# Crystals that contain oxygen and their calculated band gaps

For 11 crystals that contain oxygen, the band gaps given here were obtained from MS2 calculations carried out with VASP 6.6.1. Before these calculations, all structures were relaxed with PBEsol. The column of mean atomic masses is taken from the formulas and does not come from the calculations.

```
crystal    structure  band gap (eV)  mean atomic mass (u)
Ba2ZrTiO6       Amm2          3.036                 50.97
LiGaO2          R-3m          4.331                 27.17
Li2MnO2F          Cc          0.778                 19.97
LiGaO2          Imma          1.173                 27.17
BPO4              C2          4.231                 17.63
TaVO5           P2/m          0.737                 44.56
TiVO4           Cmmm          0.000                 27.13
TiTaGe2O6      Fm-3m          0.000                 47.01
HfTi2VO8        Cmm2          0.688                 37.76
MgVSbO6           Cm          2.149                 32.56
Ba2ZrHfO6     P4/mmm          3.650                 64.04
```

Across these entries, the mean atomic mass does not follow the band gap in any recognizable way. A mean band gap of 0.893 eV is found for the 4 crystals that contain vanadium, against 2.457 eV for all other entries.